# Calculated defect formation energy and maximum shift of a host atom of point defects in crystals that contain sulfur

This table holds calculated defect formation energy and maximum shift of a host atom for 6 point defects in crystals that contain sulfur. The method is r2SCAN+rVV10, the unnamed program.

| crystal | crystal structure | defect | defect formation energy (eV) | max. shift of a host atom (Å) |
|---|---|---|---|---|
| WTeS | P-6m2 | W vacancy (next to 6 S), cell of 35 atoms | 5.1 | 0.2 |
| SiSnS4 | P-4m2 | S vacancy (next to 2 Sn), cell of 23 atoms | 1.1 | 0.2 |
| Mo4Te5S3 | Cm | Te interstitial, cell of 25 atoms | 2.7 | 2.1 |
| Mn2Ga2S5 | P-3m1 | S vacancy (6-fold site), cell of 35 atoms | 3.9 | 0.1 |
| CdHgS2 | R3m | Cd vacancy, cell of 27 atoms | 4.1 | 0.2 |
| PtSn2Se3S3 | Cm | Pt vacancy, cell of 35 atoms | 5.3 | 0.5 |

The defect formation energy does not follow the maximum shift of a host atom in any clear way here. Only neutral defects are considered, and atoms added or removed are exchanged with the pure elements.